Computed change in volume per atom, density of states near the Fermi level and distance to the site's neighbours for point defects in crystals that contain gold

The table lists the change in volume per atom, density of states near the Fermi level and distance to the site's neighbours of 9 point defects in crystals that contain gold, calculated with r2SCAN in VASP.

```json
[
  {"crystal": "AuSb2", "crystal structure": "Pa-3", "defect": "P-doped, cell of 24 atoms", "change in volume (%)": -1.902, "DOS within 0.4 eV of the Fermi level (states/eV per atom)": 0.39, "mean distance to neighbours (Å)": 2.6042},
  {"crystal": "GaAu", "crystal structure": "Pnma", "defect": "25% Si", "change in volume (%)": -0.190, "DOS within 0.4 eV of the Fermi level (states/eV per atom)": 0.27, "mean distance to neighbours (Å)": 2.7400},
  {"crystal": "Zr3Au", "crystal structure": "Pm-3n", "defect": "Cu-doped, cell of 32 atoms", "change in volume (%)": -0.415, "DOS within 0.4 eV of the Fermi level (states/eV per atom)": 0.96, "mean distance to neighbours (Å)": 3.0622},
  {"crystal": "AuPt", "crystal structure": "R-3m", "defect": "Ni-doped, cell of 32 atoms", "change in volume (%)": -0.746, "DOS within 0.4 eV of the Fermi level (states/eV per atom)": 0.68, "mean distance to neighbours (Å)": 2.8062},
  {"crystal": "KAu4Sn2", "crystal structure": "I4/mcm", "defect": "La-doped, cell of 28 atoms", "change in volume (%)": -1.759, "DOS within 0.4 eV of the Fermi level (states/eV per atom)": 0.34, "mean distance to neighbours (Å)": 3.2816},
  {"crystal": "LuInAu2", "crystal structure": "Heusler", "defect": "25% Al", "change in volume (%)": -1.911, "DOS within 0.4 eV of the Fermi level (states/eV per atom)": 0.34, "mean distance to neighbours (Å)": 2.8473},
  {"crystal": "AuSn", "crystal structure": "NiAs type", "defect": "12.5% Y", "change in volume (%)": 0.768, "DOS within 0.4 eV of the Fermi level (states/eV per atom)": 0.37, "mean distance to neighbours (Å)": 2.9596},
  {"crystal": "RbIn6Au4", "crystal structure": "P-6m2", "defect": "25% Cu", "change in volume (%)": -3.005, "DOS within 0.4 eV of the Fermi level (states/eV per atom)": 0.32, "mean distance to neighbours (Å)": 2.8403},
  {"crystal": "Nb3Au2", "crystal structure": "I4/mmm", "defect": "Mo-doped, cell of 25 atoms", "change in volume (%)": -0.642, "DOS within 0.4 eV of the Fermi level (states/eV per atom)": 0.60, "mean distance to neighbours (Å)": 3.0146}
]
```

No clear trend connects change in volume per atom with density of states near the Fermi level in this set.